**The band gap and mean nearest-neighbour distance of crystals of space group R3 that contain antimony**

We calculated the band gap and mean nearest-neighbour distance for 17 crystals of space group R3 that contain antimony with PBE in Quantum ESPRESSO, and the results are listed below.

| crystal | band gap (eV) | mean nearest-neighbour distance (Å) |
|---|---|---|
| AlIn6Sb7 | 0.0 | 2.808 |
| Li2BiSbO6 | 1.6 | 2.052 |
| K2BiSbO6 | 1.5 | 2.173 |
| Hf6W6Bi3Sb | 0.0 | 2.760 |
| AlGa6Sb7 | 0.0 | 2.691 |
| AlB6Sb7 | 0.8 | 2.310 |
| LiTiSnSbO6 | 1.8 | 2.027 |
| Hf2AgSbO6 | 2.9 | 2.059 |
| MnFeSb2O6 | 0.0 | 1.969 |
| Ti2AgSbO6 | 2.2 | 1.987 |
| BaCo2SbAsO8 | 0.0 | 1.949 |
| Na2NbSbO6 | 2.7 | 2.051 |
| Cr2BiSbO6 | 0.2 | 2.086 |
| Hf6W6BiSb3 | 0.0 | 2.739 |
| FeNi2SbO6 | 0.0 | 1.967 |
| KNaSb2O6 | 2.6 | 2.115 |
| Ag6BiSbSe6 | 0.7 | 2.618 |

The 11 crystals that contain oxygen have a mean band gap of 1.4 eV. For the others, the mean is 0.2 eV. If you compare the band gap with the mean nearest-neighbour distance, no clear pattern shows up in this table.

As a rule, PBE gives band gaps that are smaller than measured.